Calculated band gap and surface energy of films that contain mercury

We collect here the band gap and surface energy of 13 films that contain mercury. Each value was computed with PBE using the unnamed code.

```json
[
  {"crystal": "Cd3Hg2SeS4(11-20)", "crystal structure": "R3m", "film": "6.4 Å", "band gap (eV)": 1.272, "surface energy (J/m²)": 0.28},
  {"crystal": "CdHg4TeSe4(010)", "crystal structure": "Imm2", "film": "9.0 Å", "band gap (eV)": 0.568, "surface energy (J/m²)": 0.13},
  {"crystal": "Sr3Hg2(100)", "crystal structure": "P4/mbm", "film": "9.1 Å", "band gap (eV)": 0.000, "surface energy (J/m²)": 0.48},
  {"crystal": "Hg5Te2S3(11-20)", "crystal structure": "R3m", "film": "8.8 Å", "band gap (eV)": 0.925, "surface energy (J/m²)": 0.04},
  {"crystal": "Zn2Hg3Te3Se2(11-20)", "crystal structure": "R3m", "film": "4.5 Å", "band gap (eV)": 1.530, "surface energy (J/m²)": 0.08},
  {"crystal": "Mg2Hg2SeS3(11-20)", "crystal structure": "R3m", "film": "10.5 Å", "band gap (eV)": 1.364, "surface energy (J/m²)": 0.32},
  {"crystal": "MgHgTeSe(11-20)", "crystal structure": "R3m", "film": "9.0 Å", "band gap (eV)": 1.410, "surface energy (J/m²)": 0.20},
  {"crystal": "Mg3HgSeS3(11-20)", "crystal structure": "P3m1", "film": "8.3 Å", "band gap (eV)": 2.021, "surface energy (J/m²)": 0.39},
  {"crystal": "HgCdSe2(100)", "crystal structure": "Pmn2_1", "film": "11.0 Å", "band gap (eV)": 0.892, "surface energy (J/m²)": 0.16},
  {"crystal": "CdHgS2(11-20)", "crystal structure": "P3m1", "film": "6.3 Å", "band gap (eV)": 1.641, "surface energy (J/m²)": 0.25},
  {"crystal": "HgSe(110)", "crystal structure": "zinc blende", "film": "11.1 Å", "band gap (eV)": 0.313, "surface energy (J/m²)": 0.14},
  {"crystal": "FeHgPt2(110)", "crystal structure": "P4/mmm", "film": "4.1 Å", "band gap (eV)": 0.000, "surface energy (J/m²)": 1.34},
  {"crystal": "Cd2Hg2SeS3(11-20)", "crystal structure": "P3m1", "film": "10.7 Å", "band gap (eV)": 1.237, "surface energy (J/m²)": 0.19}
]
```

The table shows no clear relation between the band gap and the surface energy. Crystals that contain selenium number 9 in this table. Their mean surface energy is 0.21 J/m², compared with 0.53 J/m² for the others. At 1.34 J/m², the surface energy of FeHgPt2(110) is the highest in the set. At 0.04 J/m², that of Hg5Te2S3(11-20) is the lowest.